The table below gives the maximum zone-centre phonon frequency without LO shift and density of 9 crystals of three elements, calculated with PET-MAD-S 1.6 in UPET.

| crystal | structure | max. phonon at Γ, no LO shift (cm⁻¹) | density (g/cm³) |
|---|---|---|---|
| LiCdPd2 | Heusler | 328.20 | 8.90 |
| ZrTiSi2 | Cmmm | 340.59 | 4.98 |
| Al2AsP | P2_1/m | 470.01 | 2.96 |
| Hf2MoN3 | P-3m1 | 584.64 | 12.30 |
| Ga5InSb6 | Cm | 217.28 | 5.52 |
| ScTiN2 | R-3m | 621.34 | 4.85 |
| CaBrCl | Cmmm | 235.40 | 2.77 |
| Ca2AuP | Cmcm | 318.43 | 4.86 |
| ZnHgP | half-Heusler | 96.02 | 8.07 |

In this table the maximum zone-centre phonon frequency without LO shift and the density vary without any obvious connection to one another. Of the crystals listed, ScTiN2 has the highest maximum zone-centre phonon frequency without LO shift, at 621.34 cm⁻¹, and ZnHgP the lowest maximum zone-centre phonon frequency without LO shift, at 96.02 cm⁻¹.